### Computed longitudinal speed of sound and Young's modulus for crystals of four elements

Below are 12 crystals of four elements. Their longitudinal speed of sound and Young's modulus were calculated with PBEsol. The program was VASP 6.6.1.

<table>
<tr><th>crystal</th><th>structure</th><th>longitudinal speed of sound (km/s)</th><th>Young's modulus (GPa)</th></tr>
<tr><td>BaSr3Li4P4</td><td>C2/m</td><td>5.3</td><td>86</td></tr>
<tr><td>MgZnCd2Te4</td><td>Cm</td><td>3.4</td><td>39</td></tr>
<tr><td>B6SbAsP4</td><td>C222</td><td>9.0</td><td>315</td></tr>
<tr><td>LuYMgOs</td><td>F-43m</td><td>3.8</td><td>85</td></tr>
<tr><td>Mg3Zn3Te5Se</td><td>P31m</td><td>3.7</td><td>42</td></tr>
<tr><td>Ba2NaClO6</td><td>Fm-3m</td><td>5.5</td><td>137</td></tr>
<tr><td>MgZn2CdO4</td><td>R3m</td><td>5.6</td><td>88</td></tr>
<tr><td>K4Mg4Sb3As</td><td>I4mm</td><td>3.8</td><td>40</td></tr>
<tr><td>BeAg2PbS4</td><td>I-42m</td><td>4.0</td><td>47</td></tr>
<tr><td>Ca2TaAlO6</td><td>Fm-3m</td><td>7.7</td><td>276</td></tr>
<tr><td>IrRuSiGe</td><td>P4mm</td><td>5.2</td><td>170</td></tr>
<tr><td>Li2Ag2TeSe</td><td>P4mm</td><td>3.2</td><td>43</td></tr>
</table>

The longitudinal speed of sound and the Young's modulus tend to rise together. There may be exceptions. Not every pair follows the trend. For MgZn2CdO4, the longitudinal speed of sound is 5.6 km/s and the Young's modulus is 88 GPa. For IrRuSiGe, they are 5.2 km/s and 170 GPa. So MgZn2CdO4 has the higher longitudinal speed of sound but the lower Young's modulus. K4Mg4Sb3As and Li2Ag2TeSe are another exception. K4Mg4Sb3As has the higher longitudinal speed of sound, with 3.8 km/s against 3.2 km/s. Yet its Young's modulus of 40 GPa is lower than that of Li2Ag2TeSe, which is 43 GPa. 3 crystals in the table contain tellurium. Their mean longitudinal speed of sound is 3.4 km/s. The mean for the others is 5.5 km/s.